Computed mean nearest-neighbour distances for a set of crystals of space group P6_3/mmc that contain manganese

Listed below are the mean nearest-neighbour distances of 6 crystals of space group P6_3/mmc that contain manganese, as obtained from calculations at the LDA level with CP2K. The mean atomic mass requires no calculation of the kind reported here, since it is fixed by the chemical formula.

| crystal | mean nearest-neighbour distance (Å) | mean atomic mass (u) |
|---|---|---|
| MnCoSi | 2.31 | 47.32 |
| MnCoGe | 2.36 | 62.17 |
| TiMn2 | 2.42 | 52.58 |
| MnAs | 2.43 | 64.93 |
| MnCoSn | 2.51 | 77.53 |
| ZrMn2 | 2.53 | 67.03 |

In the majority of cases, the crystals of larger mean nearest-neighbour distance are also those of higher mean atomic mass. TiMn2 and MnCoGe go against this tendency. TiMn2 has the larger mean nearest-neighbour distance of the two (2.42 Å against 2.36 Å). Yet its mean atomic mass is lower: 52.58 u against 62.17 u. Moving down the group for the element that varies gives MnCoSi 2.31 Å, MnCoGe 2.36 Å, MnCoSn 2.51 Å, with an increase in mean nearest-neighbour distance at every step. The mean nearest-neighbour distance ranges from 2.31 Å for MnCoSi to 2.53 Å for ZrMn2.